Computed band gap, ionisation energy and electron affinity for a set of films with (001) faces that contain oxygen

For 6 films with (001) faces that contain oxygen, the band gap, ionisation energy and electron affinity listed here were obtained from calculations with HISS, carried out in the unnamed plane-wave code. Before these calculations, the structures were relaxed with a different method, HSE06.

```
crystal	crystal structure	film	band gap (eV)	ionisation energy (eV)	electron affinity (eV)
Ag2SeO4(001)	Fddd	9.4 Å	3.541	8.110	4.6
ScVO4(001)	I4_1/a	5.3 Å	5.468	9.677	4.2
Bi2SO2(001)	Pnnm	9.5 Å	1.576	5.393	3.8
Ba2CuP2O8(001)	C2/m	13.2 Å	4.722	7.364	2.6
BaMoO4(001)	I4_1/a	12.6 Å	6.354	8.684	2.3
GaBiO3(001)	Pcca	14.9 Å	3.548	5.871	2.3
```

The ionisation energy ranges from 5.393 eV for Bi2SO2(001) to 9.677 eV for ScVO4(001). Taken as a whole, the table shows a higher ionisation energy for crystals whose band gap is larger. An exception is found in Ba2CuP2O8(001) and Ag2SeO4(001). The band gap of Ba2CuP2O8(001) is larger (4.722 eV against 3.541 eV), but its ionisation energy, at 7.364 eV, is lower than that of Ag2SeO4(001), at 8.110 eV.